## Calculated volume per atom and formation energy for crystals that contain oxygen

The volume per atom and formation energy of 19 crystals that contain oxygen were computed in MACE at the MACE-MPA-0+D3(BJ) level and are listed here.

| crystal | volume per atom (Å³) | formation energy (eV/atom) |
|---|---|---|
| Lu2SO2 (Ima2) | 16.1 | −3.2563 |
| CaPbO3 (R-3) | 14.5 | −2.0263 |
| La4Sc3InO12 (P-1) | 13.5 | −3.5352 |
| TiSnPb2O6 (Amm2) | 13.3 | −2.0621 |
| Ba2LaSbO6 (R-3) | 16.3 | −2.8825 |
| LiGaO2 (I4_1/amd) | 8.7 | −2.1892 |
| YTiAl2O6 (Imm2) | 9.7 | −3.2481 |
| TiSnPb2O6 (I4mm) | 13.2 | −2.0644 |
| BaScAlB2O7 (R3) | 16.3 | −3.0626 |
| Y2ScAg3O6 (C2/m) | 15.7 | −2.4088 |
| AgSbH4O4 (P2/m) | 10.6 | −0.9793 |
| CsLaHf2O6 (Amm2) | 14.4 | −3.4627 |
| Zr3GeO8 (Cmmm) | 12.2 | −3.0637 |
| LiNO3 (R-3c) | 10.0 | −1.2070 |
| Zr3Hf3Ti2O16 (C2) | 11.1 | −3.5566 |
| Na2CO3 (C2/m) | 11.6 | −1.9475 |
| ZrTiPb2O6 (R3m) | 13.7 | −2.5679 |
| NaLiTa2O6 (R3) | 11.4 | −2.8721 |
| CSO (R3m) | 23.2 | −0.6622 |

CSO has the largest volume per atom, 23.2 Å³, while LiGaO2 has the smallest, 8.7 Å³. In this table, the volume per atom and the formation energy show no clear relation. With almost equal volumes per atom of 13.5 Å³ and 13.3 Å³, the crystals La4Sc3InO12 and TiSnPb2O6 (Amm2) still differ in formation energy, at −3.5352 eV/atom and −2.0621 eV/atom.

Such calculations leave open whether all of these crystals can be made. A few exist only on paper.